Calculations with MACE-MPA-0+D3(BJ) in MACE provided the distance to the site's neighbours and substitution energy of the 16 point defects in crystals that contain zinc collected in the following table.

```
crystal       crystal structure                                                               defect  mean distance to neighbours (Å)  substitution energy (eV)
ZnBeO2                     P3m1                                           Li-doped, cell of 36 atoms                             1.89                    -0.914
Ba2ZnGe2O7              P-42_1m                                           Sb-doped, cell of 24 atoms                             1.97                     2.208
Zn2SiO4                   I-42d                                           In-doped, cell of 28 atoms                             2.05                     5.799
ZnGeO3                      R-3                                           Au-doped, cell of 40 atoms                             2.14                     4.842
ZnN2O6                     Pa-3                                           In-doped, cell of 36 atoms                             2.24                    -0.216
Zn2GaNO2                 Cmc2_1                                           Pb-doped, cell of 36 atoms                             2.26                     3.230
Cu2ZnSnS4                 I-42m                                           In-doped, cell of 32 atoms                             2.47                    -0.270
MgZnCdO3                     Cm                                           Cl-doped, cell of 24 atoms                             2.47                     1.902
ZnHgS2                     P3m1                                           In-doped, cell of 32 atoms                             2.48                    -1.078
Zn2CdHgSe2S2                 Pm                                           In-doped, cell of 32 atoms                             2.54                    -0.639
Zn6TeSe3S2                 P3m1                                           Sb-doped, cell of 36 atoms                             2.54                     2.194
MgZnCl4                    C2/m  In-doped, +1.6% biaxial strain in the (100) plane, cell of 36 atoms                             2.56                     2.916
ZnCdSeS                    P3m1                                           Sb-doped, cell of 32 atoms                             2.60                     2.012
MgZnSeS                    P3m1                                           Sb-doped, cell of 36 atoms                             2.61                     2.618
ZnTe                zinc blende                                           Li-doped, cell of 32 atoms                             2.65                    -0.570
Zn2TeSe                   P-4m2                                           Cl-doped, cell of 32 atoms                             2.68                    -0.003
```

The distance to the site's neighbours does not follow the substitution energy in any recognizable way across the crystals listed. For Sb-doped Ba2ZnGe2O7 the substitution energy is 2.208 eV and for Sb-doped Zn6TeSe3S2 it is 2.194 eV, almost the same value, while the distance to the site's neighbours amounts to 1.97 Å for the former and 2.54 Å for the latter.

All defects considered are neutral, with energies given relative to the pure elements as the source and sink of atoms.